Minimum direct gaps of crystals that contain nickel

We calculate the minimum direct gaps of 8 crystals that contain nickel. We use PBE0 and run the calculations in VASP. The table below shows the results. The geometries are those relaxed with PBEsol, not with the method used for the values. We list the mean atomic mass for comparison. It comes from the formula, not from the calculations.

```
crystal     structure  mean atomic mass (u)  minimum direct gap (eV)
Rb2NiF6         Fm-3m                  38.2                     5.19
NiF2         P4_2/mnm                  32.2                     6.76
LuNiP    half-Heusler                  88.2                     2.23
HfNiGe   half-Heusler                 103.3                     2.36
HfNiSi   half-Heusler                  88.4                     2.26
NiO          P4_2/mmc                  37.3                     3.07
Cs2NiF6         Fm-3m                  48.7                     5.27
LuNiBi   half-Heusler                 147.5                     1.66
```

LuNiBi shows the smallest minimum direct gap, 1.66 eV. NiF2 shows the largest, 6.76 eV. The table shows a trend. The minimum direct gap is usually smaller in crystals whose mean atomic mass is higher. An exception is HfNiGe against LuNiP. Its mean atomic mass is higher (103.3 u against 88.2 u), yet its minimum direct gap is larger (2.36 eV against 2.23 eV). Cs2NiF6 and NiO give one more counterexample. Here Cs2NiF6 has the higher mean atomic mass: 48.7 u versus 37.3 u. But the minimum direct gap of Cs2NiF6 is 5.27 eV, and that value is larger than the 3.07 eV of NiO.